For 9 point defects in crystals that contain oxygen I have put together the defect formation energy, gap between filled and empty levels, maximum shift of a host atom and outward shift of the neighbours below. None of these numbers are measured. They come from vdW-DF-cx calculations run in SIESTA 5.4.2.

```
crystal,crystal structure,defect,defect formation energy (eV),gap between filled and empty levels (eV),max. shift of a host atom (Å),mean outward shift of neighbours (Å)
LiCu3O2,R-3m,"Li vacancy, cell of 23 atoms",2.81,0.000,0.217,-0.217
NiO,P4_2/mmc,"O vacancy, cell of 31 atoms",3.60,0.000,0.147,-0.145
Ba2TiPbO6,Fm-3m,"O vacancy, cell of 29 atoms",2.45,0.693,0.485,-0.162
ZrTi2Pb3O9,Pm,"Pb vacancy (6-fold site), cell of 29 atoms",4.71,0.528,0.585,0.207
KCaCO3F,P-6m2,"O vacancy, cell of 27 atoms",4.72,3.357,0.240,-0.240
MgZn2O3,I-4m2,"O vacancy (next to 2 Mg and 2 Zn), cell of 29 atoms",5.25,1.999,0.276,-0.130
NiSnCl2O2,Pmm2,"O vacancy (site 2 of 2), cell of 23 atoms",3.50,0.192,0.209,-0.004
Li8PbO6,R-3,"Li vacancy (3-fold site), cell of 29 atoms",4.35,0.000,0.206,0.181
Sn3PbO8,Cmmm,"Sn vacancy (site 1 of 2), cell of 23 atoms",11.57,0.000,0.061,0.030
```

As a rough guide, the crystals whose maximum shift of a host atom is larger are mostly also the ones whose gap between filled and empty levels is larger. Compare the Pb vacancy in ZrTi2Pb3O9 with the O vacancy in KCaCO3F: the maximum shift of a host atom is 0.585 Å for the Pb vacancy in ZrTi2Pb3O9 and 0.240 Å for the O vacancy in KCaCO3F, so the Pb vacancy in ZrTi2Pb3O9 has the larger maximum shift of a host atom. Even so, its gap between filled and empty levels of 0.528 eV is smaller than the 3.357 eV of the O vacancy in KCaCO3F. We treat the defects as neutral, and the energies assume atoms are exchanged with the pure elements.